Density and volume per atom of crystals that contain chlorine

We ran PBEsol calculations in GPAW 26.7.0 for 8 crystals that contain chlorine. The table shows the resulting density and volume per atom. The mean atomic mass is not a calculated result. It follows from the formula.

```
crystal	structure	density (g/cm³)	volume per atom (Å³)	mean atomic mass (u)
Cs2CaCl4	I4/mmm	3.08	34.48	63.96
CsRbPdCl6	F-43m	3.59	27.62	59.72
Rb12IBr10Cl	C2/m	4.03	34.10	82.79
NaBCl4	Cmcm	2.02	24.03	29.27
Cs4HfSnCl12	R-3m	3.78	30.58	69.68
Cs2NaSbCl6	P4/mmm	3.37	30.72	62.33
Cs2PdBr3Cl	Amm2	3.90	39.36	92.49
ZnCdCl4	I-4	3.18	27.82	53.27
```

The highest density in the table belongs to Rb12IBr10Cl, at 4.03 g/cm³. The lowest belongs to NaBCl4, at 2.02 g/cm³. Where the density is higher, the mean atomic mass is usually higher too. An example against the trend: CsRbPdCl6 has a density of 3.59 g/cm³, Cs2CaCl4 one of 3.08 g/cm³. The mean atomic mass of CsRbPdCl6 is 59.72 u, which is lower than 63.96 u for Cs2CaCl4. Why is Cs2CaCl4 less dense than CsRbPdCl6 when its atoms are heavier? Its atoms take up more room. The volume per atom is 34.48 Å³ for Cs2CaCl4 and 27.62 Å³ for CsRbPdCl6. Since density is mass over volume per atom, that is the full explanation.